### The minimum direct gaps of crystals of space group I4_1/amd

For this exercise, the minimum direct gaps of 13 crystals of space group I4_1/amd were calculated with HSE06, using VASP, and collected in the table below. All crystal structures had been relaxed beforehand with PBE. The mean atomic mass in the table was not a result of the calculations but followed directly from the formula.

| crystal | mean atomic mass (u) | minimum direct gap (eV) |
|---|---|---|
| SiO2 | 20.0 | 8.55 |
| ZrSiO4 | 30.6 | 6.64 |
| ZrTiO4 | 33.8 | 4.97 |
| GeO2 | 34.9 | 4.40 |
| ZrO2 | 41.1 | 5.75 |
| LaVO4 | 42.3 | 4.52 |
| ZrSnO4 | 45.7 | 4.19 |
| BiVO4 | 54.0 | 3.82 |
| NaLuO2 | 57.5 | 5.95 |
| HfO2 | 70.2 | 6.31 |
| NaBiS2 | 74.0 | 1.36 |
| CsReS4 | 74.6 | 1.89 |
| CsReSe4 | 105.8 | 1.18 |

In this set, the minimum direct gap ranged from 1.18 eV for CsReSe4 to 8.55 eV for SiO2. Crystals with a larger minimum direct gap mostly had a lower mean atomic mass, though the tendency was not strict. This did not hold for HfO2 and GeO2. Although the minimum direct gap was larger for HfO2 (6.31 eV) than for GeO2 (4.40 eV), the mean atomic mass of HfO2 (70.2 u) was higher than that of GeO2 (34.9 u). Taking only the 10 crystals that contain oxygen, we obtained a mean minimum direct gap of 5.51 eV, compared with 1.48 eV for all others.